Values of change in volume per atom, density of states near the Fermi level and distance to the site's neighbours for 7 point defects in crystals that contain sodium. They were calculated in VASP with PBE.

| crystal | crystal structure | defect | change in volume (%) | DOS within 0.4 eV of the Fermi level (states/eV per atom) | mean distance to neighbours (Å) |
|---|---|---|---|---|---|
| NaTiO2 | R-3m | Co-doped, cell of 28 atoms | 0.6 | 0.31 | 2.204 |
| NaAu2 | cubic Laves | Hf-doped, cell of 24 atoms | -1.2 | 0.37 | 3.279 |
| NaHg | Cmcm | 12.5% Cd | -2.3 | 0.38 | 3.436 |
| NaTi2O3 | P-3m1 | 8.33% F | 2.3 | 0.42 | 2.321 |
| NaPt2 | cubic Laves | Sr-doped, cell of 24 atoms | 1.6 | 0.38 | 3.228 |
| NaMnP | P4/nmm | 12.5% S | -0.2 | 0.59 | 2.292 |
| Na2Al2SiGe | P4mm | Zr-doped, cell of 24 atoms | 0.1 | 0.32 | 3.265 |

In this table, density of states near the Fermi level and distance to the site's neighbours show no clear relation.